## Results for crystals that contain boron: minimum direct gaps

Runs in GPAW 26.7.0 with PBEsol+D3(BJ) gave the minimum direct gaps of the 14 crystals that contain boron listed in the table. Geometry: relaxed with PBEsol prior to the calculations recorded here. The mean atomic mass in the table was not calculated in these runs. It follows from the formula.

| crystal | structure | mean atomic mass (u) | minimum direct gap (eV) |
|---|---|---|---|
| B6As | R-3m | 19.97 | 2.66 |
| Al3GaB2N6 | P31m | 21.36 | 3.88 |
| Al2In2BAs5 | Cm | 66.90 | 0.35 |
| Al3GaB2As6 | P31m | 51.82 | 0.55 |
| B3Sb2P | P3m1 | 51.15 | 1.01 |
| LiGeBO4 | I-4 | 22.05 | 5.03 |
| Al3GaB2P6 | P31m | 29.84 | 1.31 |
| B3Sb2As | Imm2 | 58.48 | 1.19 |
| BP | zinc blende | 20.89 | 3.44 |
| AlBN2 | P3m1 | 16.45 | 4.99 |
| BN | zinc blende | 12.41 | 8.82 |
| Al2BAs2P | P3m1 | 40.93 | 0.61 |
| B3SbAsP | Imm2 | 43.35 | 0.47 |
| LiSiBO4 | I-4 | 15.69 | 7.01 |

Of the crystals in the table, BN had the largest minimum direct gap (8.82 eV) and Al2In2BAs5 the smallest minimum direct gap (0.35 eV). In most cases, a crystal with a larger minimum direct gap showed a lower mean atomic mass. Against this tendency, the mean atomic mass of LiGeBO4 (22.05 u) was higher than that of B6As (19.97 u), even though LiGeBO4 had the larger minimum direct gap (5.03 eV against 2.66 eV). The mean minimum direct gap was 5.90 eV among the 3 crystals that contain nitrogen and 2.15 eV among the rest.